The table collects the calculated product of resistivity and mean free path and Drude plasma energy of 11 crystals of two elements, obtained with PBEsol as implemented in SIESTA 5.4.2. The calculations were carried out on structures that had already been relaxed with PBE. It should be kept in mind that the mean atomic mass follows from the formula and is not a calculated result.

| crystal | structure | mean atomic mass (u) | resistivity × mean free path (×10⁻¹⁶ Ω m²) | Drude plasma energy (eV) |
|---|---|---|---|---|
| YSb | rock salt | 105.3 | 54.76 | 2.56 |
| AgPt | P4/mmm | 151.5 | 8.71 | 6.65 |
| LaTe | rock salt | 133.3 | 13.63 | 5.06 |
| NiRh | P4/mmm | 80.8 | 4.29 | 6.90 |
| InTe | rock salt | 121.2 | 12.12 | 6.56 |
| YP | rock salt | 59.9 | 57.73 | 2.43 |
| PdTe2 | CdI2 type | 120.5 | 13.43 | 5.45 |
| PdRh | P4/mmm | 104.7 | 4.34 | 7.36 |
| Ca2N | R-3m | 31.4 | 32.48 | 2.74 |
| LiZn | Cmmm | 36.2 | 9.39 | 7.28 |
| LaC2 | I4/mmm | 54.3 | 12.41 | 5.74 |

Values of the product of resistivity and mean free path range from 4.29 ×10⁻¹⁶ Ω m² for NiRh to 57.73 ×10⁻¹⁶ Ω m² for YP. Across the table, a larger product of resistivity and mean free path mostly coincides with a lower Drude plasma energy. An exception to this tendency is provided by PdRh and NiRh: PdRh has the larger product of resistivity and mean free path of the two (4.34 ×10⁻¹⁶ Ω m² against 4.29 ×10⁻¹⁶ Ω m²), yet its Drude plasma energy (7.36 eV) is higher than that of NiRh (6.90 eV).